For 13 crystals of space group Pm that contain phosphorus I calculated the density and volume per atom with PBE, running the calculations in Quantum ESPRESSO. The results are in the table that follows. The column for mean atomic mass needs no calculation. It follows from the formula of each crystal.

\begin{tabular}{lrrr}
\hline
crystal & density (g/cm³) & mean atomic mass (u) & volume per atom (Å³) \\
\hline
Al2Ga6P7N & 3.74 & 43.9 & 19.522 \\
AlGa2InP4 & 3.78 & 50.6 & 22.237 \\
Al4Ga4P3N5 & 3.97 & 34.4 & 14.383 \\
Al3GaSb2AsP & 4.00 & 62.5 & 25.925 \\
Al2Ga2AsPN2 & 4.11 & 40.9 & 16.517 \\
AlGa3As2P2 & 4.19 & 56.0 & 22.207 \\
In8As3P5 & 4.90 & 81.1 & 27.523 \\
Ga4SbAs2P & 4.92 & 72.7 & 24.508 \\
AlIn7As6P2 & 4.98 & 83.9 & 27.964 \\
Ga6Sb3As2P & 5.10 & 80.4 & 26.173 \\
Ga2In2Sb2AsP & 5.15 & 89.8 & 28.949 \\
Ga4In2Sb3As2P & 5.18 & 87.9 & 28.161 \\
Ga2B2Sb2AsP & 5.20 & 63.8 & 20.362 \\
\hline
\end{tabular}

As a tendency, the mean atomic mass and the volume per atom rise together in this table. Compare Ga2B2Sb2AsP with AlGa2InP4. Although Ga2B2Sb2AsP has the higher mean atomic mass, 63.8 u against 50.6 u, its volume per atom of 20.362 Å³ is smaller than that of AlGa2InP4, 22.237 Å³. Of all the crystals here, Ga2In2Sb2AsP has the largest volume per atom (28.949 Å³), while Al4Ga4P3N5 has the smallest (14.383 Å³). The mean volume per atom is 16.807 Å³ for the 3 crystals that contain nitrogen and 25.401 Å³ for all other crystals here.

Whether all of these crystals can be made is not something these calculations reveal, and some exist only on paper.